## Indium-doped crystals: calculated distance to the site's neighbours and change in volume per atom

The following values of distance to the site's neighbours and change in volume per atom for 7 indium-doped crystals are calculated, not measured. The calculations used SevenNet-0 as implemented in SevenNet 0.13.0.

| crystal | crystal structure | defect | mean distance to neighbours (Å) | change in volume (%) |
|---|---|---|---|---|
| TlPbI3 | Cmcm | In-doped, cell of 30 atoms | 3.28 | 0.3 |
| Mg5Te3Se2 | R-3m | In-doped, cell of 30 atoms | 3.02 | 1.6 |
| Al10WMo | P312 | In-doped, cell of 48 atoms | 2.90 | 1.2 |
| MnAlGe | P4/nmm | In-doped, cell of 24 atoms | 2.74 | 1.6 |
| ZnCr2S4 | spinel | In-doped, cell of 28 atoms | 2.49 | 2.7 |
| Mg3Zn2CdO6 | P3m1 | In-doped, cell of 36 atoms | 2.13 | 2.5 |
| ZnO | P4_2/mnm | In-doped, cell of 32 atoms | 2.12 | 2.4 |

In-doped ZnCr2S4 has the largest change in volume per atom in the table, at 2.7 %, while In-doped TlPbI3 has the smallest, at 0.3 %. There is a broad tendency for the distance to the site's neighbours to fall as the change in volume per atom rises, with some exceptions. The tendency does not hold for In-doped ZnCr2S4 and In-doped ZnO. Although In-doped ZnCr2S4 has a larger change in volume per atom (2.7 %, against 2.4 % for In-doped ZnO), its distance to the site's neighbours of 2.49 Å is larger than the 2.12 Å of In-doped ZnO. Splitting the table, the 3 crystals that contain zinc give a mean change in volume per atom of 2.5 %, while the others give 1.2 %.